Band gap and electron affinity in films that contain nitrogen

Calculations with HSE06, performed in VASP, provide the band gap and electron affinity of 10 films that contain nitrogen, which are shown in the table. Before these calculations, the structures had been relaxed with r2SCAN.

```
crystal         crystal structure    film  band gap (eV)  electron affinity (eV)
Sn3N4(0001)                P6_3/m   5.2 Å          0.822                    5.51
Sc3AlN4(11-20)               R-3m   4.7 Å          0.900                    2.88
InN(10-10)               wurtzite   9.2 Å          0.996                    4.66
Mg2TaN3(010)                 C2/m   9.2 Å          1.481                    3.59
B3P2N(100)                   Imm2   7.5 Å          1.833                    4.31
Sc4InN5(010)                 Immm   4.5 Å          2.173                    2.20
ScAlIn2N4(010)                 Cm   8.5 Å          2.180                    3.28
ScN(110)              zinc blende  10.3 Å          2.404                    1.77
AlBN2(010)                 Pmc2_1  20.1 Å          3.307                    2.73
BN(10-10)                wurtzite   8.8 Å          5.168                    1.99
```

The largest electron affinity in the table belongs to Sn3N4(0001) (5.51 eV), while ScN(110) has the smallest (1.77 eV). A larger electron affinity usually goes together with a smaller band gap in this table. Not every pair follows this rule. With 4.31 eV against 2.88 eV, B3P2N(100) has a larger electron affinity than Sc3AlN4(11-20), but its band gap is larger: 1.833 eV compared with 0.900 eV. Grouping the table shows a difference in electron affinity: a mean of 2.53 eV for the 4 crystals that contain scandium, and 3.80 eV for the rest.